Using SevenNet 0.13.0, the volume per atom, formation energy and density of the 9 crystals of space group Pmn2_1 collected in this table were computed with SevenNet-l3i5. As for the mean atomic mass, it is fixed by the formula and does not depend on the calculations.

```
crystal	volume per atom (Å³)	mean atomic mass (u)	formation energy (eV/atom)	density (g/cm³)
GaAlAs2	23.73	61.64	-0.4274	4.3
SiGe2	22.48	57.78	0.0118	4.3
LaAlNiSb	22.45	86.59	-0.5616	6.4
Zn2GaAgS4	21.19	54.57	-0.6542	4.3
GaAlP2	20.78	39.66	-0.5359	3.2
ZnCu2GeSe2S2	20.77	60.90	-0.4081	4.9
TiNiSi2	13.28	40.68	-0.5498	5.1
VCo2NiSi2	11.67	47.28	-0.5386	6.7
GaAlN2	11.17	31.18	-0.9751	4.6
```

With 23.73 Å³, GaAlAs2 shows the largest volume per atom in the table, while the smallest volume per atom, 11.17 Å³, belongs to GaAlN2. There is a general tendency for the volume per atom to be larger where the mean atomic mass is higher.

This does not hold for ZnCu2GeSe2S2 compared with Zn2GaAgS4. With a higher mean atomic mass, 60.90 u versus 54.57 u, ZnCu2GeSe2S2 nonetheless has a smaller volume per atom, 20.77 Å³ versus 21.19 Å³. Going down the group of the exchanged element, the volume per atom grows with every step (GaAlN2 11.17 Å³, GaAlP2 20.78 Å³, GaAlAs2 23.73 Å³).